The entries of the following table give the mean nearest-neighbour distance and surface energy of 7 films with (010) faces, as computed with SevenNet-0+D3(BJ) in SevenNet.

```
crystal      crystal structure    film  mean nearest-neighbour distance (Å)  surface energy (J/m²)
NbNO(010)               P2_1/c   7.5 Å                                1.970                  2.548
BaSeS(010)                  Cc   7.4 Å                                2.567                  0.650
HfSnO4(010)               Cmmm  10.2 Å                                2.028                  1.490
ZrGeO4(010)               Cmmm  16.9 Å                                1.945                  1.315
V2O5(010)                 Pmmn   5.8 Å                                1.722                  0.721
CaF2(010)                 Pnma   5.5 Å                                2.210                  0.812
YTaO4(010)                P2/c   5.4 Å                                1.956                  0.877
```

Of the crystals listed, BaSeS(010) has the largest mean nearest-neighbour distance (2.567 Å), while the smallest mean nearest-neighbour distance belongs to V2O5(010) (1.722 Å). Comparing the surface energy with the mean nearest-neighbour distance across the table reveals no clear trend.